## Formation energy, mean nearest-neighbour distance and band gap of crystals that contain sodium

Below are 11 crystals that contain sodium. For each, the table gives formation energy, mean nearest-neighbour distance and band gap, calculated with LDA in VASP.

```
crystal,formation energy (eV/atom),mean nearest-neighbour distance (Å),band gap (eV)
Cs4Ba5Na3 (Amm2),0.132,4.074,0.0
Na6ZnSb2 (C2/m),-0.267,2.946,0.0
NaMoN3 (cubic perovskite),0.011,2.122,0.0
KNa2BN2 (I4/mmm),-0.704,1.949,2.1
Na2AlTlCl6 (P4/mmm),-1.309,2.619,0.0
Na2TaNbO6 (R-3),-2.936,2.040,2.4
NaSnP (P6_3mc),-0.320,2.685,0.5
NaLi2Bi (Heusler),-0.567,2.944,0.3
Na3InSe2 (Pmmm),-0.591,2.728,0.0
NaAg2PS4 (P-42c),-0.443,2.233,1.3
Na2GeO3 (Cmc2_1),-2.066,1.908,3.1
```

The largest mean nearest-neighbour distance belongs to Cs4Ba5Na3 (4.074 Å). The smallest mean nearest-neighbour distance belongs to Na2GeO3 (1.908 Å). Look at band gap and mean nearest-neighbour distance side by side. A larger band gap usually comes with a smaller mean nearest-neighbour distance. One exception is NaSnP compared with NaMoN3. The band gap of NaSnP is larger (0.5 eV against 0.0 eV). Its mean nearest-neighbour distance, 2.685 Å, is still larger than the 2.122 Å of NaMoN3. Measured band gaps are usually larger than those calculated with LDA.